The table below lists the mean nearest-neighbour distance and density of 8 crystals with the half-Heusler structure, calculated with PET-OMat-S in UPET. Note on the columns: the mean atomic mass is obtained from the formula, not from the calculations.

```
crystal,mean atomic mass (u),mean nearest-neighbour distance (Å),density (g/cm³)
ZrNF,41.41,2.25,5.85
AlCoCu,49.82,2.39,5.88
LiCdAs,64.76,2.75,5.05
PbHF,75.74,2.56,7.33
ZrPdSn,105.45,2.77,8.06
ZnAuAs,112.42,2.70,9.27
TmNiSb,116.46,2.72,9.33
HgPtSn,171.46,2.83,12.24
```

- Of all entries, HgPtSn has the largest mean nearest-neighbour distance (2.83 Å) and ZrNF the smallest (2.25 Å).
- A higher mean atomic mass mostly goes with a larger mean nearest-neighbour distance in this table.
- Compare ZnAuAs and LiCdAs: the mean atomic mass is 112.42 u for ZnAuAs and 64.76 u for LiCdAs, so ZnAuAs has the higher mean atomic mass. Its mean nearest-neighbour distance, however, is smaller: 2.70 Å against 2.75 Å.
- Likewise, TmNiSb has a higher mean atomic mass than ZrPdSn, 116.46 u against 105.45 u, while the mean nearest-neighbour distance of TmNiSb is smaller than that of ZrPdSn, 2.72 Å against 2.77 Å.